**Table of gap between filled and empty levels and defect formation energy: sulfur vacancies**

For 15 sulfur vacancies we calculated the gap between filled and empty levels and defect formation energy with r2SCAN in VASP. The values are set out in the following table.

```
crystal       crystal structure                                                     defect  gap between filled and empty levels (eV)  defect formation energy (eV)
SnPS3                        Pc                  S vacancy (site 1 of 6), cell of 39 atoms                                      2.29                           1.3
Zn2Cd2SeS3                   Pm                  S vacancy (site 3 of 3), cell of 31 atoms                                      2.20                           2.4
Mg2ZnCdS4                   R3m        S vacancy (next to 3 Mg and 1 Zn), cell of 31 atoms                                      1.93                           4.4
BaS2                       C2/c                                S vacancy, cell of 23 atoms                                      1.93                           1.0
RbInS2                   I4/mcm                                S vacancy, cell of 31 atoms                                      1.80                           2.8
SrSnS3                     Pnma                 S vacancy (next to 2 Sn), cell of 39 atoms                                      1.05                           1.9
TiS3                          –           S vacancy (3-fold site), sheet, cell of 31 atoms                                      0.67                           0.3
Cd5Te2SeS2                  R3m                  S vacancy (site 2 of 2), cell of 29 atoms                                      0.62                           2.9
MgPb3S4                    R-3m                 S vacancy (next to 6 Pb), cell of 31 atoms                                      0.59                           2.3
Hg2SeS                    P-4m2                                S vacancy, cell of 31 atoms                                      0.59                           1.2
MgSn2Se2S                 P-3m1                                S vacancy, cell of 23 atoms                                      0.45                           2.2
HfTiS4                       Pc                  S vacancy (site 1 of 4), cell of 23 atoms                                      0.02                           2.4
ZrSeS                         –                         S vacancy, sheet, cell of 35 atoms                                      0.00                           3.3
Mg2Zn2SiGeS8               C2/m  S vacancy (next to 1 Mg, 1 Si and 2 Zn), cell of 27 atoms                                      0.00                           1.6
Cd8SeS7                    Cmmm                  S vacancy (site 2 of 3), cell of 31 atoms                                      0.00                           2.8
```

Comparing defect formation energy with gap between filled and empty levels across the table shows no obvious pattern. The defects carry no charge, and the energies quoted assume atoms are exchanged with the pure elements.